### Table of maximum zone-centre phonon frequency without LO shift, volume per atom and density for crystals that contain antimony

This table holds maximum zone-centre phonon frequency without LO shift, volume per atom and density for 12 crystals that contain antimony. The values come from PBEsol calculations in VASP 6.6.1.

| crystal | structure | max. phonon at Γ, no LO shift (cm⁻¹) | volume per atom (Å³) | density (g/cm³) |
|---|---|---|---|---|
| IrSbSe | Pca2_1 | 238.2 | 19.733 | 11.0 |
| AlSbN2 | R-3m | 523.1 | 11.580 | 6.3 |
| InBSbN | R3m | 893.7 | 17.141 | 6.3 |
| SbSe3 | P4/mmm | 118.9 | 23.591 | 6.3 |
| SrCd2Sb2 | P-3m1 | 140.2 | 29.733 | 6.2 |
| InBSb2 | P-4m2 | 489.9 | 25.405 | 6.0 |
| B2SbN | P-4m2 | 797.8 | 11.770 | 5.6 |
| LiZnSb | half-Heusler | 290.8 | 20.877 | 5.1 |
| Ca2AgSb | Heusler | 174.2 | 25.736 | 5.0 |
| Ga5SbAsP3 | R3m | 358.4 | 22.186 | 4.8 |
| Cs3Sb | Fm-3m | 73.2 | 46.234 | 4.7 |
| K2Mg2SbP | P4mm | 301.5 | 27.884 | 2.8 |

Where the volume per atom is larger, the maximum zone-centre phonon frequency without LO shift is mostly lower. InBSb2 runs against this: its volume per atom is larger than that of IrSbSe (25.405 Å³ against 19.733 Å³), but its maximum zone-centre phonon frequency without LO shift is higher (489.9 cm⁻¹ against 238.2 cm⁻¹). The tendency also fails for K2Mg2SbP and SbSe3. Although the volume per atom of K2Mg2SbP is larger (27.884 Å³ against 23.591 Å³), its maximum zone-centre phonon frequency without LO shift is higher (301.5 cm⁻¹ against 118.9 cm⁻¹ for SbSe3). InBSbN has the highest maximum zone-centre phonon frequency without LO shift in the table (893.7 cm⁻¹), and Cs3Sb has the lowest (73.2 cm⁻¹). Mean maximum zone-centre phonon frequency without LO shift: 738.2 cm⁻¹ for the 3 crystals that contain nitrogen, 242.8 cm⁻¹ for the rest.